Status of the mean nearest-neighbour distance, density and maximum zone-centre phonon frequency without LO shift calculations for crystals of two elements

The table below lists the mean nearest-neighbour distance, density and maximum zone-centre phonon frequency without LO shift I have calculated so far for 6 crystals of two elements, using LDA+U in the unnamed plane-wave code. Mean atomic masses follow from the formulas alone. They are not output of the calculations.

| crystal | mean atomic mass (u) | mean nearest-neighbour distance (Å) | density (g/cm³) | max. phonon at Γ, no LO shift (cm⁻¹) |
|---|---|---|---|---|
| TiSe2 (P4_2/mnm) | 68.6 | 2.4803 | 5.161 | 318.53 |
| TiS2 (P4_2/mnm) | 37.3 | 2.3608 | 3.252 | 405.07 |
| Ag2O (Pn-3m) | 77.2 | 2.0078 | 7.720 | 599.01 |
| Cu2O (Pn-3m) | 47.7 | 1.8258 | 6.339 | 671.99 |
| Li2O (Pn-3m) | 10.0 | 1.7631 | 1.470 | 781.65 |
| TiO2 (P4_2/mnm) | 26.6 | 1.9402 | 4.335 | 814.21 |

The density ranges from 1.470 g/cm³ for Li2O to 7.720 g/cm³ for Ag2O. I see a general tendency for a higher mean atomic mass to go with a higher density.

The trend fails for TiSe2 and Cu2O. TiSe2 leads in mean atomic mass, 68.6 u to 47.7 u, and yet its density of 5.161 g/cm³ is lower than the 6.339 g/cm³ of Cu2O. Although the atoms of TiSe2 are heavier on average than those of Cu2O, TiSe2 has the lower density. This is because its volume per atom is 22.1 Å³, against 12.5 Å³ for Cu2O, and density is mean atomic mass over volume per atom.